## A table of oxygen interstitials with their maximum shift of a host atom and defect formation energy

For this exercise, the maximum shift of a host atom and defect formation energy of 8 oxygen interstitials were calculated with SevenNet-0, using SevenNet 0.13.0, and collected in the table below.

```json
[
  {"crystal": "SiGeO4", "crystal structure": "P-42_1m", "defect": "O interstitial, cell of 25 atoms", "max. shift of a host atom (Å)": 0.664, "defect formation energy (eV)": 3.065},
  {"crystal": "YScSi2O7", "crystal structure": "C2", "defect": "O interstitial, cell of 34 atoms", "max. shift of a host atom (Å)": 0.852, "defect formation energy (eV)": 1.820},
  {"crystal": "TiN", "crystal structure": "Immm", "defect": "O interstitial, +1% biaxial strain in the (110) plane, cell of 33 atoms", "max. shift of a host atom (Å)": 0.311, "defect formation energy (eV)": 1.169},
  {"crystal": "AgCl", "crystal structure": "rock salt", "defect": "O interstitial, cell of 33 atoms", "max. shift of a host atom (Å)": 0.617, "defect formation energy (eV)": 1.074},
  {"crystal": "RuGe", "crystal structure": "CsCl type", "defect": "O interstitial, cell of 33 atoms", "max. shift of a host atom (Å)": 0.306, "defect formation energy (eV)": 0.243},
  {"crystal": "PdPtGe2", "crystal structure": "Pmn2_1", "defect": "O interstitial, cell of 33 atoms", "max. shift of a host atom (Å)": 0.470, "defect formation energy (eV)": -0.041},
  {"crystal": "GaAlP2", "crystal structure": "R3m", "defect": "O interstitial, +4.5% biaxial strain in the (0001) plane, cell of 29 atoms", "max. shift of a host atom (Å)": 0.477, "defect formation energy (eV)": -1.650},
  {"crystal": "Zr3CN", "crystal structure": "R32", "defect": "O interstitial, cell of 31 atoms", "max. shift of a host atom (Å)": 2.378, "defect formation energy (eV)": -4.654}
]
```

We found no clear connection between maximum shift of a host atom and defect formation energy among these crystals. The highest defect formation energy in the table belonged to the O interstitial in SiGeO4, at 3.065 eV, while the O interstitial in Zr3CN had the lowest defect formation energy, at −4.654 eV. The defects were neutral, and their energies were for atoms exchanged with the pure elements.